The data set covers 8 crystals of space group Pa-3. For each crystal it gives elastic constant C12, elastic constant C44, elastic constant C11 and maximum zone-centre phonon frequency without LO shift, calculated with PET-OMAD-S using UPET.

| crystal | C12 (GPa) | C44 (GPa) | C11 (GPa) | max. phonon at Γ, no LO shift (cm⁻¹) |
|---|---|---|---|---|
| GeO2 | 161.1 | 153 | 456.00 | 684.7 |
| FeS2 | 50.7 | 104 | 403.81 | 427.7 |
| OsTe2 | 68.0 | 73 | 261.46 | 200.8 |
| CoSe2 | 67.1 | 66 | 235.21 | 255.7 |
| RhSe2 | 86.8 | 44 | 202.43 | 220.2 |
| PtSb2 | 68.2 | 47 | 184.34 | 188.6 |
| NiSe2 | 67.9 | 43 | 176.06 | 220.0 |
| PtBi2 | 69.0 | 27 | 125.64 | 141.2 |

A higher maximum zone-centre phonon frequency without LO shift tends to go with a higher elastic constant C11. RhSe2 and OsTe2 are one exception to this. The maximum zone-centre phonon frequency without LO shift of RhSe2 is higher (220.2 cm⁻¹ against 200.8 cm⁻¹). Its elastic constant C11 is lower (202.43 GPa against 261.46 GPa). The maximum zone-centre phonon frequency without LO shift ranges from 141.2 cm⁻¹ for PtBi2 to 684.7 cm⁻¹ for GeO2.